Here are the ionisation energy, electron affinity and band gap of 18 films that contain zinc, as obtained from PBE+D3(BJ) calculations with VASP 6.6.1. The crystal structures were relaxed with PBEsol beforehand, and these calculations use those geometries.

| crystal | crystal structure | film | ionisation energy (eV) | electron affinity (eV) | band gap (eV) |
|---|---|---|---|---|---|
| MgZnGe3O8(100) | – | 10 Å, Zn at the surface | 6.776 | 3.640 | 3.135 |
| CdZnS2(11-20) | P3m1 | 3.9 Å | 6.212 | 3.492 | 2.720 |
| MgZn2CdS4(11-20) | P3m1 | 9.8 Å | 6.147 | 3.667 | 2.480 |
| MgZn3S4(11-20) | P3m1 | 9.6 Å | 6.121 | 3.316 | 2.806 |
| InGaZnO4(11-20) | R3m | 8.3 Å | 6.040 | 4.605 | 1.435 |
| Zn3BeSeS3(11-20) | P3m1 | 7.5 Å | 5.950 | 3.187 | 2.763 |
| ZnCd2SeS2(100) | Imm2 | 8.1 Å | 5.904 | 4.092 | 1.812 |
| Zn3SeS2(11-20) | P3m1 | 7.7 Å | 5.889 | 3.558 | 2.331 |
| ZnSe(11-20) | wurtzite | 8.0 Å | 5.819 | 3.596 | 2.223 |
| Mg2ZnO3(10-10) | P-3m1 | 5.2 Å | 5.522 | 4.227 | 1.295 |
| ZnCd2Te3(11-20) | P3m1 | 6.7 Å | 5.208 | 3.569 | 1.639 |
| ZnTe(10-10) | wurtzite | 11.1 Å | 5.114 | 3.397 | 1.717 |
| ZnO(001) | rock salt | 10.7 Å | 5.056 | 4.253 | 0.803 |
| ZnHg2Te2Se(100) | Imm2 | 8.8 Å | 5.000 | 4.282 | 0.718 |
| ZnGeAs2(11-20) | R3m | 8.0 Å | 4.833 | 4.607 | 0.225 |
| MgZnO2(110) | P4/mmm | 10.6 Å | 4.461 | 3.157 | 1.304 |
| BaZnAsF(100) | P4/nmm | 4.2 Å | 3.931 | 2.882 | 1.049 |
| NaZnP(100) | P4/nmm | 8.0 Å | 3.597 | 2.890 | 0.707 |

Of all entries, MgZnGe3O8(100) has the highest ionisation energy (6.776 eV), while the ionisation energy of NaZnP(100) is lowest (3.597 eV). There is a tendency for the band gap to be larger where the ionisation energy is higher.

An exception to this is InGaZnO4(11-20) compared with ZnSe(11-20). Its ionisation energy is higher (6.040 eV against 5.819 eV), and still its band gap (1.435 eV) is smaller than that of ZnSe(11-20) (2.223 eV). InGaZnO4(11-20) and Zn3BeSeS3(11-20) have nearly the same ionisation energy (6.040 eV and 5.950 eV), but clearly different band gaps: 1.435 eV and 2.763 eV.